Calculated Debye temperature and Young's modulus of crystals of space group Pm-3m

Using CP2K 2026.2 at the PBE level, I obtained the Debye temperature and Young's modulus for 11 crystals of space group Pm-3m, as tabulated below.

| crystal | elastic Debye temperature (K) | Young's modulus (GPa) |
|---|---|---|
| Pb4SeS3 | 218 | 74.2 |
| Na3AuO | 252 | 50.0 |
| Sc3AlGe | 390 | 92.0 |
| Sc3PbB | 406 | 153.6 |
| Sc3CdC | 421 | 131.8 |
| Sc3TlN | 435 | 188.6 |
| Hf3InN4 | 438 | 285.9 |
| RhRu3N | 503 | 353.4 |
| Hf4C3N | 558 | 470.5 |
| Sc3AlC | 642 | 197.5 |
| YB6 | 715 | 202.9 |

I observe a tendency for the Debye temperature to increase along with the Young's modulus, with some exceptions. An exception is found for Hf3InN4 and Sc3AlC: the Young's modulus of Hf3InN4 is higher (285.9 GPa against 197.5 GPa), yet its Debye temperature is lower (438 K against 642 K). In terms of Debye temperature, YB6 (715 K) and Pb4SeS3 (218 K) mark the two ends of the set.